Calculations with PBEsol in VASP 6.6.1 gave volume per atom, formation energy and band gap for 15 crystals of space group R-3, as tabulated below. The mean atomic mass is not a calculated result. It follows from the formula.

| crystal | volume per atom (Å³) | formation energy (eV/atom) | band gap (eV) | mean atomic mass (u) |
|---|---|---|---|---|
| Ba2Zr2Hf3O12 | 13.819 | −3.4488 | 4.365 | 62 |
| MgSnB2O6 | 9.620 | −2.4002 | 3.838 | 26 |
| CaLa2TiO6 | 13.398 | −3.3809 | 3.238 | 46 |
| CdSiO3 | 10.417 | −2.1135 | 2.402 | 38 |
| Sr2ScBiO6 | 13.779 | −2.5430 | 2.146 | 53 |
| LaCuC2O6 | 11.713 | −1.8055 | 1.146 | 32 |
| Ca2LaRuO6 | 13.808 | −2.4686 | 0.323 | 42 |
| LiBi6Se8 | 27.144 | −0.3194 | 0.000 | 126 |
| NdMo6S8 | 17.743 | −1.0288 | 0.000 | 65 |
| TiGaO3 | 10.118 | −2.4245 | 0.000 | 33 |
| InCu3S3 | 17.052 | −0.2887 | 0.000 | 57 |
| TaNbAl10 | 16.027 | −0.2200 | 0.000 | 45 |
| Zr3Hf3C2N2 | 14.265 | −1.1619 | 0.000 | 86 |
| CrMo2N3 | 9.207 | −0.6365 | 0.000 | 48 |
| NbAl10W | 15.581 | −0.2051 | 0.000 | 46 |

Volume per atom and mean atomic mass tend to rise together: where volume per atom is larger, mean atomic mass is usually higher. Compare LaCuC2O6 and CrMo2N3: LaCuC2O6 has the larger volume per atom (11.713 Å³, 9.207 Å³), yet its mean atomic mass of 32 u is lower than that of CrMo2N3, 48 u.

TaNbAl10 and Sr2ScBiO6 also break the tendency. TaNbAl10 has the larger volume per atom of the two, 16.027 Å³ against 13.779 Å³, but its mean atomic mass of 45 u is lower than the 53 u of Sr2ScBiO6. Mean volume per atom is 12.084 Å³ for the 8 crystals that contain oxygen and 16.717 Å³ for the rest. The largest volume per atom in the table belongs to LiBi6Se8 at 27.144 Å³, the smallest to CrMo2N3 at 9.207 Å³.